## Crystals of two elements: band gaps

This table lists the band gaps of 17 crystals of two elements, calculated with HSE06 in VASP. The crystal structures were relaxed beforehand with PBE. The column of mean atomic mass is computed from composition, not from the calculations.

<table>
<tr><th>crystal</th><th>structure</th><th>band gap (eV)</th><th>mean atomic mass (u)</th></tr>
<tr><td>TaAs</td><td>zinc blende</td><td>0.000</td><td>127.94</td></tr>
<tr><td>Ge5C3</td><td>Amm2</td><td>0.000</td><td>49.90</td></tr>
<tr><td>ScSb</td><td>rock salt</td><td>0.000</td><td>83.36</td></tr>
<tr><td>NbP</td><td>zinc blende</td><td>0.000</td><td>61.94</td></tr>
<tr><td>TaTe4</td><td>P4/mcc</td><td>0.000</td><td>138.27</td></tr>
<tr><td>Mg2Si</td><td>antifluorite</td><td>0.588</td><td>25.56</td></tr>
<tr><td>AuCl</td><td>P6_3/mmc</td><td>0.814</td><td>116.21</td></tr>
<tr><td>SiGe2</td><td>P-3m1</td><td>0.926</td><td>57.78</td></tr>
<tr><td>CdS</td><td>rock salt</td><td>1.238</td><td>72.23</td></tr>
<tr><td>ZnSe2</td><td>Pa-3</td><td>1.661</td><td>74.44</td></tr>
<tr><td>LiP5</td><td>Pna2_1</td><td>2.045</td><td>26.97</td></tr>
<tr><td>Ge3N4</td><td>Fd-3m</td><td>3.187</td><td>39.13</td></tr>
<tr><td>SnF2</td><td>P4_12_12</td><td>4.281</td><td>52.24</td></tr>
<tr><td>GeO2</td><td>P6_322</td><td>4.977</td><td>34.88</td></tr>
<tr><td>ZrO2</td><td>P4_2/nmc</td><td>5.684</td><td>41.07</td></tr>
<tr><td>SiO2</td><td>Pna2_1</td><td>7.424</td><td>20.03</td></tr>
<tr><td>MgF2</td><td>Pnma</td><td>8.297</td><td>20.77</td></tr>
</table>

A larger band gap goes, for most of the crystals, with a lower mean atomic mass. One case that departs from this is SnF2, whose band gap of 4.281 eV exceeds the 0.588 eV of Mg2Si, while its mean atomic mass of 52.24 u is higher than the 25.56 u of Mg2Si. The mean band gap is 6.028 eV for the 3 crystals that contain oxygen and 1.645 eV for the rest of the table.